**Change in volume per atom and distance to the site's neighbours of point defects in crystals that contain palladium**

The table lists change in volume per atom and distance to the site's neighbours for 17 point defects in crystals that contain palladium, calculated with MACE-MPA-0 in MACE.

| crystal | crystal structure | defect | change in volume (%) | mean distance to neighbours (Å) |
|---|---|---|---|---|
| LaPd2Ge2 | I4/mmm | Sr-doped, cell of 25 atoms | 0.539 | 3.3779 |
| PdPb2 | I4/mcm | Cu-doped, cell of 24 atoms | -0.208 | 2.9863 |
| LiAl2AgPd4 | R-3m | 25% Cd | 3.384 | 2.9401 |
| In3Pd2 | P-3m1 | 3.7% Pb | 0.672 | 2.8648 |
| AuPd | R-3m | Cu-doped, cell of 32 atoms | -0.467 | 2.8397 |
| TiPd2MoSi4 | P4/mmm | Li-doped, cell of 32 atoms | 0.584 | 2.8300 |
| TiPd3 | P6_3/mmc | Au-doped, cell of 48 atoms | 0.300 | 2.8061 |
| FePd3 | Cu3Au type | 12.5% Mn | 0.488 | 2.7819 |
| PdPtTe2Se2 | Pm | I-doped, cell of 24 atoms | 0.597 | 2.7577 |
| AlPd | CsCl type | Ge-doped, cell of 32 atoms | 0.505 | 2.6974 |
| Fe2Ni3PdRu2 | P4mm | 16.7% Ag | 3.021 | 2.6809 |
| Ni2Pd | Immm | 25% Pt | 6.808 | 2.6688 |
| Ni4Pd3SiGe4 | I4mm | Zn-doped, cell of 24 atoms | 0.801 | 2.6429 |
| Hf2Al3Pd | R-3m | Ag-doped, cell of 24 atoms | 0.777 | 2.6421 |
| PdSe2 | Pa-3 | As-doped, cell of 24 atoms | -0.845 | 2.5297 |
| PdIrGe | P4/nmm | Co-doped, cell of 24 atoms | -0.904 | 2.4420 |
| Rb2Pd3Se4 | Fddd | Ni-doped, cell of 36 atoms | -0.796 | 2.3462 |

The change in volume per atom and the distance to the site's neighbours do not follow each other in any clear way here. 3 entries contain nickel. Their change in volume per atom averages 3.543 %, compared with 0.330 % for the others.